The table below gives the minimum optical phonon frequency, formation energy, minimum direct gap and maximum zone-centre phonon frequency without LO shift for 9 crystals that contain lithium, all of them calculated with PBEsol in SIESTA 5.4.2.

```
crystal                min. optical phonon at Γ (cm⁻¹)  formation energy (eV/atom)  minimum direct gap (eV)  max. phonon at Γ, no LO shift (cm⁻¹)
Li3PO4 (I-42m)                                   221.5                      -2.422                     6.37                                   972
CaLiBi (half-Heusler)                            169.1                      -0.733                     1.56                                   254
NaLi2As (Heusler)                                165.1                      -0.634                     1.55                                   359
LiAgTe (half-Heusler)                            139.8                      -0.504                     0.33                                   206
LiYTeSe (P3m1)                                   100.7                      -1.543                     1.72                                   335
CsLi2Sb (Heusler)                                 68.4                      -0.455                     1.14                                   208
LiGaO2 (Cmmm)                                     66.8                      -2.041                     2.68                                   646
LiZnSb (P6_3mc)                                   62.0                      -0.344                     0.50                                   276
Na4LiH5 (I4/mmm)                                -157.8                      -0.297                     3.74                                  1098
```

Of the crystals in the table, Na4LiH5 has the highest formation energy, -0.297 eV/atom, and Li3PO4 has the lowest, -2.422 eV/atom. On the whole, the minimum optical phonon frequency falls as the formation energy rises: where the formation energy is higher, the minimum optical phonon frequency is mostly lower. I find a departure from this tendency in NaLi2As and LiGaO2. The formation energy is -0.634 eV/atom for NaLi2As and -2.041 eV/atom for LiGaO2, so it is higher for NaLi2As, yet the minimum optical phonon frequency of NaLi2As, 165.1 cm⁻¹, is higher than the 66.8 cm⁻¹ of LiGaO2. Some of the phonon frequencies in the table are negative. These denote imaginary frequencies, and they show that the corresponding structure is not stable in this form.